**Crystals of space group I4/mmm: calculated volume per atom and formation energy**

We calculate the volume per atom and formation energy of 9 crystals of space group I4/mmm with SevenNet-l3i5 in SevenNet, and the table below gives the results. The mean atomic mass does not come from the calculations: it follows from the formula.

```
crystal     mean atomic mass (u)  volume per atom (Å³)  formation energy (eV/atom)
Ca4Sb2O                     60.0                  25.9                       -1.63
SiO2                        20.0                  17.8                       -2.79
Ba2Tl2CuO6                  76.6                  16.6                       -1.41
ZnGa2Ir2                   117.9                  16.5                       -0.09
CaCo2Ge2                    60.6                  16.3                       -0.49
NbPt8                      183.7                  15.9                       -0.39
LiCu2P2                     39.2                  14.4                       -0.32
Ti3Cu4                      56.8                  14.0                       -0.15
Cr2Au                      100.3                  13.8                        0.11
```

The volume per atom tends to fall as the formation energy rises: where the formation energy is higher, the volume per atom is mostly smaller. ZnGa2Ir2 and NbPt8 go against this tendency: ZnGa2Ir2 has the higher formation energy (-0.09 eV/atom against -0.39 eV/atom), yet its volume per atom is larger, 16.5 Å³ against 15.9 Å³. For the remaining crystals the mean volume per atom is 15.2 Å³, while for the 3 that contain oxygen it is 20.1 Å³.